How crystals of space group P4mm compare in mean nearest-neighbour distance and band gap

What follows are the calculated mean nearest-neighbour distance and band gap of 7 crystals of space group P4mm. The method was SCAN, and the program was VASP. No calculation was needed for the mean atomic mass. The chemical formula fixes it.

```
crystal     mean atomic mass (u)  mean nearest-neighbour distance (Å)  band gap (eV)
CaHfO3                        53                                 2.08           4.34
SrHfO3                        63                                 2.21           4.29
MgHfO3                        50                                 1.99           2.68
Ba3ZrTi2O9                    50                                 2.16           2.19
MnFeNi9Pt                     70                                 2.48           0.00
TiTaNbCo9                     71                                 2.51           0.00
TiAlCoCu                      49                                 2.49           0.00
```

Moving one element down its group yields the series MgHfO3 2.68 eV, CaHfO3 4.34 eV, SrHfO3 4.29 eV. The band gap changes direction somewhere along it. As a rule, the mean nearest-neighbour distance is smaller where the band gap is larger. Compare CaHfO3 with MgHfO3. The band gap is 4.34 eV for CaHfO3 and 2.68 eV for MgHfO3. The mean nearest-neighbour distance is 2.08 Å for CaHfO3 and 1.99 Å for MgHfO3. So CaHfO3 has the larger band gap but the larger mean nearest-neighbour distance. Split the table in two. The 4 crystals that contain oxygen average 3.38 eV in band gap, and the remaining ones average 0.00 eV.

Not all of these crystals are known to be makeable. Calculations of this kind cannot settle that, and some exist only on paper.